Listed here are 10 crystals of space group P6_3/mmc that contain bismuth with their formation energy, density and volume per atom. These are calculated values, obtained with PET-OMAD-S in UPET, not measurements. The mean atomic mass needs no calculation of this kind, since it is fixed by the formula of each crystal.

| crystal | formation energy (eV/atom) | mean atomic mass (u) | density (g/cm³) | volume per atom (Å³) |
|---|---|---|---|---|
| Ba3BiN | −0.85 | 127.00 | 6.31 | 33.41 |
| Li3Bi | −0.55 | 57.45 | 4.63 | 20.59 |
| Na3Bi | −0.39 | 69.49 | 3.77 | 30.62 |
| K3Bi | −0.38 | 81.57 | 3.08 | 44.05 |
| Zr3Bi | −0.28 | 120.66 | 9.03 | 22.19 |
| In2Bi | 0.00 | 146.21 | 8.69 | 27.93 |
| Pb2Bi | 0.01 | 207.79 | 11.34 | 30.43 |
| Au2Bi | 0.08 | 200.97 | 15.94 | 20.94 |
| Cd2Bi | 0.10 | 144.60 | 9.60 | 25.01 |
| Zn2Bi | 0.23 | 113.25 | 9.00 | 20.89 |

Among these crystals the density is highest for Au2Bi and lowest for K3Bi, with values of 15.94 g/cm³ and 3.08 g/cm³. Broadly, the density follows the mean atomic mass: a higher mean atomic mass mostly goes with a higher density. Ba3BiN and Zn2Bi show an exception. The mean atomic mass is higher for Ba3BiN (127.00 u, against 113.25 u for Zn2Bi), yet the density of Ba3BiN is lower: 6.31 g/cm³ against 9.00 g/cm³. The lower density of Ba3BiN compared with Zn2Bi, despite its heavier atoms, comes from the space each atom occupies: 33.41 Å³ for Ba3BiN, against 20.89 Å³ for Zn2Bi. Consider Li3Bi 4.63 g/cm³, Na3Bi 3.77 g/cm³, K3Bi 3.08 g/cm³. Here one element moves down its group while the rest stay the same, and the density decreases each time.